This table holds calculated maximum gap near the Fermi level, distance to the site's neighbours and change in volume per atom for 12 point defects in crystals that contain aluminium. The method is PBE, and the program is VASP.

```
crystal        crystal structure                      defect  max. gap near the Fermi level (eV)  mean distance to neighbours (Å)  change in volume (%)
Al2GaN3                     P3m1   O-doped, cell of 48 atoms                               2.350                             1.98                  0.91
Al2GaInN4                   P3m1  Mg-doped, cell of 32 atoms                               1.513                             2.04                 -1.67
ZnAl4CdO8                  F-43m                    12.5% Ge                               2.132                             2.09                  2.67
Al2O3                        R-3  Cd-doped, cell of 40 atoms                               4.705                             2.18                  5.53
LuAl2GaO6                     R3  Sn-doped, cell of 40 atoms                               2.511                             2.25                  3.08
VAlO4                      I-4m2  Hg-doped, cell of 30 atoms                               1.005                             2.37                 10.74
Al2Ga2P3N                     C2  Si-doped, cell of 32 atoms                               0.209                             2.38                  4.56
AlP                     wurtzite  As-doped, cell of 36 atoms                               1.931                             2.45                  0.66
Na2AlInSi4O12                 C2  Sr-doped, cell of 40 atoms                               3.826                             2.51                  3.26
GaAlP2                    Pmc2_1  In-doped, cell of 32 atoms                               1.498                             2.54                  1.48
Al3Sb2As                    P3m1  Te-doped, cell of 36 atoms                               0.259                             2.76                  0.62
Al2CdTe4                     I-4  Sn-doped, cell of 35 atoms                               0.929                             2.95                  2.01
```

The change in volume per atom ranges from -1.67 % for Mg-doped Al2GaInN4 up to 10.74 % for Hg-doped VAlO4. Sorting by maximum gap near the Fermi level does not bring the change in volume per atom into any clear order. Of the crystals here, 5 contain oxygen. The change in volume per atom averages 5.06 % among them and 1.22 % among the rest.